Below are PBEsol results for 12 crystals that contain carbon. The calculations were run in the unnamed plane-wave code and give the mean nearest-neighbour distance, maximum zone-centre phonon frequency without LO shift and density of states near the Fermi level of each crystal.

```
crystal	structure	mean nearest-neighbour distance (Å)	max. phonon at Γ, no LO shift (cm⁻¹)	DOS within 0.2 eV of the Fermi level (states/eV per atom)
Nb3P2C	R32	2.414	418.8	0.68
KTi2PC	P4mm	2.309	592.9	0.32
TiAl2W3C2	P3m1	2.265	709.0	0.41
HfNbC2	P4/mmm	2.258	627.0	0.30
Ti6ZnAlC2	P4/mmm	2.234	719.6	0.61
HfTiC2	I4_1/amd	2.198	634.9	0.15
TiNb4CN4	P3m1	2.192	683.6	0.48
Si7C	R3m	2.179	723.5	0.09
Nb2C	R-3m	2.167	659.1	0.72
Ge3C	P-3m1	2.099	896.9	0.13
Si5GeC4	P3m1	1.934	888.5	0.19
TiCrSiC3	P3m1	1.913	762.9	0.42
```

Crystals with a higher maximum zone-centre phonon frequency without LO shift tend to have a smaller mean nearest-neighbour distance. The trend is not strict. Compare TiAl2W3C2 with HfTiC2. The maximum zone-centre phonon frequency without LO shift is 709.0 cm⁻¹ for TiAl2W3C2 and 634.9 cm⁻¹ for HfTiC2. The mean nearest-neighbour distance, however, is 2.265 Å for TiAl2W3C2 and 2.198 Å for HfTiC2, so that of TiAl2W3C2 is larger.

Of all crystals listed, Ge3C has the highest maximum zone-centre phonon frequency without LO shift (896.9 cm⁻¹). Nb3P2C has the lowest maximum zone-centre phonon frequency without LO shift (418.8 cm⁻¹). 4 crystals in the table contain niobium. Their mean maximum zone-centre phonon frequency without LO shift is 597.1 cm⁻¹. The remaining crystals average 741.0 cm⁻¹.